Table of densities for crystals of space group R-3m

Listed are 9 crystals of space group R-3m with their densities, as calculated with PBEsol in the unnamed plane-wave code. Unlike the other quantities, the mean atomic mass is taken from the formula rather than calculated.

| crystal | mean atomic mass (u) | density (g/cm³) |
|---|---|---|
| CoPtO2 | 71.50 | 11.77 |
| Li | 6.94 | 0.57 |
| NbZn3Ga3 | 71.17 | 7.18 |
| GaO | 42.86 | 5.43 |
| ZrS | 61.64 | 5.94 |
| Mg | 24.30 | 1.79 |
| NaHF2 | 15.50 | 2.15 |
| Hf3N4 | 84.50 | 11.91 |
| Mn | 54.94 | 8.80 |

The density ranges from 0.57 g/cm³ for Li to 11.91 g/cm³ for Hf3N4. Mean atomic mass and density tend to rise together, a higher mean atomic mass mostly going with a higher density. The tendency does not hold for NbZn3Ga3 and Mn: the mean atomic mass of NbZn3Ga3 is higher (71.17 u against 54.94 u), while its density is lower (7.18 g/cm³ against 8.80 g/cm³). More room per atom, 16.5 Å³ in NbZn3Ga3 against 10.4 Å³ in Mn, accounts for the lower density of NbZn3Ga3, despite its heavier atoms. The mean atomic mass of CoPtO2 (71.50 u) is close to that of NbZn3Ga3 (71.17 u), while the density is 11.77 g/cm³ and 7.18 g/cm³ respectively.